### Point defects in crystals that contain selenium, with gap between filled and empty levels, outward shift of the neighbours and maximum shift of a host atom

This table holds calculated gap between filled and empty levels, outward shift of the neighbours and maximum shift of a host atom for 9 point defects in crystals that contain selenium. The method is PBE+D3(BJ), and the program is GPAW 26.7.0.

```
crystal      crystal structure                                                defect  gap between filled and empty levels (eV)  mean outward shift of neighbours (Å)  max. shift of a host atom (Å)
Ga8Te3Se3S2               P3m1            Ga vacancy (site 2 of 8), cell of 47 atoms                                     0.000                                  -0.5                           0.90
TiSnSe4                   P3m1            Se vacancy (site 2 of 4), cell of 23 atoms                                     0.000                                   0.0                           0.56
Bi4Se3                    R-3m  Bi vacancy (next to 3 Bi and 3 Se), cell of 27 atoms                                     0.000                                  -0.2                           0.31
MoSeS                    P-6m2     Se-on-Mo antisite (next to 6 S), cell of 24 atoms                                     0.056                                   0.1                           0.13
Ga6TeSe5                    Cm     Te-on-Se antisite (site 5 of 5), cell of 36 atoms                                     0.680                                   0.1                           0.08
Ga4Se3S                   P3m1      Se-on-S antisite (site 1 of 2), cell of 48 atoms                                     0.922                                   0.1                           0.06
WMoTe2Se2                 P3m1    Te-on-Se antisite (next to 3 Mo), cell of 24 atoms                                     0.576                                   0.1                           0.05
Ga2SeS                   P-6m2                    Se-on-S antisite, cell of 72 atoms                                     1.005                                   0.0                           0.04
W3MoTe2Se6                  Pm     Te-on-Se antisite (site 4 of 6), cell of 24 atoms                                     0.709                                   0.0                           0.04
```

Crystals with a larger maximum shift of a host atom mostly have a smaller gap between filled and empty levels. Compare the Te-on-Se antisite in Ga6TeSe5 and the Te-on-Se antisite in WMoTe2Se2. The maximum shift of a host atom of the Te-on-Se antisite in Ga6TeSe5 is larger, 0.08 Å against 0.05 Å, but its gap between filled and empty levels is larger: 0.680 eV against 0.576 eV.